Below you will find 10 crystals that contain copper. Their density, minimum optical phonon frequency and Fermi velocity were calculated with PBE, and VASP was the program used.

| crystal | structure | density (g/cm³) | min. optical phonon at Γ (cm⁻¹) | mean Fermi velocity (×10⁵ m/s) |
|---|---|---|---|---|
| Al2Cu | antifluorite | 4.03 | 255 | 11.4 |
| AlNiCu | half-Heusler | 5.71 | 199 | 6.9 |
| NbCu | NiAs type | 7.81 | 133 | 2.6 |
| TaAlCoCu | P4mm | 10.16 | 130 | 3.5 |
| Cu2Ir | I4/mmm | 13.61 | 120 | 3.7 |
| TiTaCuRu | F-43m | 10.73 | 119 | 2.6 |
| NiCuIr2 | I4/mmm | 16.09 | 92 | 2.7 |
| Al2CuAg | P4/mmm | 6.12 | 59 | 9.2 |
| ZnCuSe2 | R3m | 5.36 | 53 | 4.2 |
| MgCu3 | Cmmm | 6.56 | 37 | 9.4 |

It is worth checking whether minimum optical phonon frequency and density are related. For these crystals, no clear link can be seen. Here is another way to group the data. Taking only the 4 crystals that contain aluminium, the mean minimum optical phonon frequency is 161 cm⁻¹. All the others give 92 cm⁻¹. Among these crystals, Al2Cu has the highest minimum optical phonon frequency (255 cm⁻¹). The lowest value, 37 cm⁻¹, is found for MgCu3.